The table lists the ionisation energy, band gap and electron affinity of 6 films that contain yttrium, calculated with PBE in SIESTA. We take the crystal structures from an earlier relaxation with r2SCAN.

```
crystal         crystal structure    film  ionisation energy (eV)  band gap (eV)  electron affinity (eV)
LaY3O6(11-20)                P3m1   7.4 Å                     4.0           3.21                   0.823
KYS2(11-20)                  R-3m   4.1 Å                     5.0           3.13                   1.860
Ba2YNbO6(110)               Fm-3m  12.0 Å                     4.9           2.83                   2.116
YSc2In2N5(010)               Imm2   4.6 Å                     3.7           1.11                   2.596
YN(110)                 rock salt   6.9 Å                     2.5           1.00                   1.467
YSc4N5(100)                  C2/m  18.8 Å                     3.4           0.29                   3.156
```

The ionisation energy ranges from 2.5 eV for YN(110) to 5.0 eV for KYS2(11-20). In most pairs of crystals, the one with the larger band gap also has the higher ionisation energy.

Compare LaY3O6(11-20) with KYS2(11-20): LaY3O6(11-20) has the larger band gap (3.21 eV versus 3.13 eV) but the lower ionisation energy (4.0 eV versus 5.0 eV). Crystals that contain nitrogen (3 of them) reach a mean ionisation energy of 3.2 eV, against 4.6 eV for the rest.